This table gives calculated values of the product of resistivity and mean free path, Poisson's ratio and density of states near the Fermi level for 11 crystals that contain nitrogen. All values come from PBEsol calculations run in VASP 6.6.1.

| crystal | resistivity × mean free path (×10⁻¹⁶ Ω m²) | Poisson's ratio | DOS within 0.2 eV of the Fermi level (states/eV per atom) |
|---|---|---|---|
| Ta3MoN2 (P3m1) | 9.573 | 0.3225 | 0.5 |
| VWN (R3m) | 9.060 | 0.3589 | 0.6 |
| LuZrN2 (R-3m) | 10.989 | 0.2027 | 0.2 |
| Nb3CN2 (Amm2) | 19.783 | 0.2656 | 0.3 |
| HfTi3N2 (Amm2) | 13.492 | 0.2666 | 0.5 |
| ZrTaN2 (P-3m1) | 9.795 | 0.2239 | 0.4 |
| LaHfN2 (R-3m) | 13.361 | 0.2363 | 0.3 |
| ZrTaCN (P4/mmm) | 7.577 | 0.2329 | 0.3 |
| VMoN2 (Pmm2) | 8.642 | 0.2306 | 0.5 |
| WN (WC type) | 5.212 | 0.3055 | 0.5 |
| TiWN (R3m) | 10.153 | 0.3548 | 0.6 |

If you compare the Poisson's ratio and the density of states near the Fermi level column, you will see that a higher Poisson's ratio mostly goes with a higher density of states near the Fermi level. Not every pair fits. Take Nb3CN2 (Poisson's ratio 0.2656, density of states near the Fermi level 0.3 states/eV per atom) and VMoN2 (Poisson's ratio 0.2306, density of states near the Fermi level 0.5 states/eV per atom): Nb3CN2 has the higher Poisson's ratio, yet its density of states near the Fermi level is lower. On average, the Poisson's ratio is 0.3397 for the 3 crystals that contain tungsten. For the remaining crystals it is 0.2476. A close Poisson's ratio does not mean a close density of states near the Fermi level. For Nb3CN2, the Poisson's ratio is 0.2656 and the density of states near the Fermi level 0.3 states/eV per atom, for HfTi3N2 the Poisson's ratio is 0.2666 and the density of states near the Fermi level 0.5 states/eV per atom.